**Crystals that contain germanium compared by effective hole mass and band gap**

Collected here are 15 crystals that contain germanium together with their effective hole mass and band gap, as calculated in VASP with HSE06. The crystal structures had been relaxed beforehand with a different method, r2SCAN.

| crystal | structure | hole mass (mₑ) | band gap (eV) |
|---|---|---|---|
| HfNiGe | half-Heusler | 0.43 | 0.7 |
| ZnCuAgGeS4 | I-4 | 0.43 | 1.6 |
| TiSi2GeO8 | Pm | 1.49 | 3.0 |
| ZrSi2GeO8 | Pm | 1.63 | 3.2 |
| NbRhGe | half-Heusler | 0.45 | 1.4 |
| MgAg2GeSe4 | I-4 | 0.42 | 1.6 |
| Si2GeSn3N8 | Cm | 0.70 | 2.4 |
| Ge8Te4SeS3 | R-3m | 0.04 | 0.5 |
| HfSi2GeO8 | Pm | 1.56 | 3.7 |
| CaCu2GeTe4 | I-4 | 0.31 | 0.7 |
| Mg2Ag4GeSnSe8 | C2 | 0.40 | 1.4 |
| CdCu2GeTe4 | I-4 | 0.15 | 0.5 |
| ZrHf2GeO8 | C2/m | 1.94 | 4.1 |
| Si2GeSnO8 | Pm | 1.37 | 4.3 |
| MgCu2GeTe4 | I-4 | 0.21 | 0.7 |

The largest effective hole mass belongs to ZrHf2GeO8 (1.94 mₑ) and the smallest to Ge8Te4SeS3 (0.04 mₑ). The band gap and the effective hole mass largely go together: a larger band gap usually comes with a larger effective hole mass. Not every pair fits, however. Compared with ZrSi2GeO8, Si2GeSnO8 has the larger band gap, 4.3 eV against 3.2 eV, and still its effective hole mass of 1.37 mₑ is smaller than the 1.63 mₑ of ZrSi2GeO8. Going down the group in the series TiSi2GeO8 1.49 mₑ, ZrSi2GeO8 1.63 mₑ, HfSi2GeO8 1.56 mₑ, the effective hole mass does not change in one direction. If we separate the 5 crystals that contain oxygen from the rest, their mean effective hole mass is 1.60 mₑ, compared with 0.35 mₑ for the rest.